In the following table, 8 crystals of space group P6_3/mmc are compared by their minimum optical phonon frequency, density of states near the Fermi level and elastic constant C33, each value calculated with PBEsol in the unnamed plane-wave code.

```json
[
  {"crystal": "V2InN", "min. optical phonon at Γ (cm⁻¹)": 68, "DOS within 0.2 eV of the Fermi level (states/eV per atom)": 0.768, "C33 (GPa)": 287.1},
  {"crystal": "MgHfSi", "min. optical phonon at Γ (cm⁻¹)": 85, "DOS within 0.2 eV of the Fermi level (states/eV per atom)": 0.661, "C33 (GPa)": 190.6},
  {"crystal": "Sc2BiP", "min. optical phonon at Γ (cm⁻¹)": 52, "DOS within 0.2 eV of the Fermi level (states/eV per atom)": 0.660, "C33 (GPa)": 127.9},
  {"crystal": "Zr2HfC", "min. optical phonon at Γ (cm⁻¹)": 45, "DOS within 0.2 eV of the Fermi level (states/eV per atom)": 0.527, "C33 (GPa)": 212.6},
  {"crystal": "Nb2GaC", "min. optical phonon at Γ (cm⁻¹)": 83, "DOS within 0.2 eV of the Fermi level (states/eV per atom)": 0.424, "C33 (GPa)": 297.0},
  {"crystal": "Al3Co", "min. optical phonon at Γ (cm⁻¹)": 122, "DOS within 0.2 eV of the Fermi level (states/eV per atom)": 0.203, "C33 (GPa)": 300.1},
  {"crystal": "ZrHfN2", "min. optical phonon at Γ (cm⁻¹)": 83, "DOS within 0.2 eV of the Fermi level (states/eV per atom)": 0.113, "C33 (GPa)": 504.8},
  {"crystal": "YTaN2", "min. optical phonon at Γ (cm⁻¹)": 99, "DOS within 0.2 eV of the Fermi level (states/eV per atom)": 0.042, "C33 (GPa)": 521.3}
]
```

- In most cases, a crystal with a higher density of states near the Fermi level has a lower elastic constant C33.
- V2InN and Sc2BiP run against this tendency: the density of states near the Fermi level of V2InN is higher (0.768 states/eV per atom against 0.660 states/eV per atom), yet its elastic constant C33 is higher (287.1 GPa against 127.9 GPa).
- At one end of the range lies YTaN2, with an elastic constant C33 of 521.3 GPa. At the other lies Sc2BiP, with 127.9 GPa.